### Survey of density of states near the Fermi level and defect formation energy across aluminium vacancies in crystals that contain copper

We consider 10 aluminium vacancies in crystals that contain copper. Their density of states near the Fermi level and defect formation energy were computed in GPAW at the PBEsol level and are listed below.

| crystal | crystal structure | defect | DOS within 0.4 eV of the Fermi level (states/eV per atom) | defect formation energy (eV) |
|---|---|---|---|---|
| Al4CuRu | P4/mmm | Al vacancy, cell of 23 atoms | 0.37 | 1.596 |
| AlCu | P4/mmm | Al vacancy, cell of 31 atoms | 0.28 | 0.313 |
| Al5Cu | P-3m1 | Al vacancy (site 2 of 3), cell of 23 atoms | 0.37 | 0.572 |
| Al6CuRu5 | Cmmm | Al vacancy (next to 6 Al and 8 Ru), cell of 23 atoms | 0.67 | 4.568 |
| Al3Cu2Ag | P2/m | Al vacancy (next to 4 Ag, 6 Al and 2 Cu), cell of 35 atoms | 0.32 | 0.592 |
| Hf2Al3Cu | Cm | Al vacancy (next to 2 Al and 1 Cu), cell of 35 atoms | 0.46 | 2.417 |
| Al9CuAgIr | P4mm | Al vacancy (next to 8 Al and 4 Ir), cell of 23 atoms | 0.32 | 0.305 |
| Al3Cu | P-3m1 | Al vacancy (next to 12 Al), cell of 35 atoms | 0.37 | 0.764 |
| TaAl7CuMo2 | Cm | Al vacancy (next to 7 Al, 3 Mo and 2 Ta), cell of 32 atoms | 0.38 | 2.171 |
| TaAl10Cu | R-3 | Al vacancy (next to 10 Al, 1 Cu and 1 Ta), cell of 35 atoms | 0.39 | 0.625 |

On the whole, the density of states near the Fermi level is higher where the defect formation energy is higher. This is a tendency, not a law. Compare the Al vacancy in Al4CuRu and the Al vacancy in TaAl10Cu. The defect formation energy of the Al vacancy in Al4CuRu is higher, at 1.596 eV against 0.625 eV. Yet its density of states near the Fermi level is lower: 0.37 states/eV per atom against 0.39 states/eV per atom. We treat neutral defects only. The energies assume that atoms are exchanged with the pure elements.